Using VASP, the density and refractive index of 15 crystals that contain fluorine were calculated with PBEsol. The results are set out in the table below.

| crystal | structure | density (g/cm³) | long-wavelength refractive index |
|---|---|---|---|
| MgF2 | P6_222 | 1.6 | 1.2 |
| BeF2 | P6_222 | 2.1 | 1.3 |
| Na2CaOF2 | P4/mmm | 2.4 | 1.5 |
| NbAlF8 | Amm2 | 3.2 | 1.5 |
| ScInF6 | R-3 | 3.6 | 1.5 |
| K2InAgF6 | Fm-3m | 4.0 | 1.6 |
| Cs4HF3 | Pm-3m | 4.5 | 1.6 |
| Cs2SnF6 | P-3m1 | 4.8 | 1.5 |
| SnF2 | P2_12_12_1 | 5.1 | 1.9 |
| ZnCdF4 | Cmmm | 5.2 | 1.6 |
| Na2PtF6 | P-3m1 | 5.2 | 1.6 |
| BaCuSeF | P4/nmm | 6.3 | 2.5 |
| PbF2 | rutile | 6.7 | 1.8 |
| BiOF | R-3m | 8.8 | 2.2 |
| TlF | CsCl type | 10.1 | 2.4 |

Looking down the column for refractive index, we find the highest value for BaCuSeF (2.5) and the lowest for MgF2 (1.2). By and large, density and refractive index rise together in this table, with a higher density usually meaning a higher refractive index. Compare Cs2SnF6 with K2InAgF6. The density of Cs2SnF6 is 4.8 g/cm³, that of K2InAgF6 4.0 g/cm³, and yet the refractive index of Cs2SnF6 (1.5) is lower than that of K2InAgF6 (1.6). These calculations cannot tell us whether every crystal listed can be made in practice, and several exist only on paper.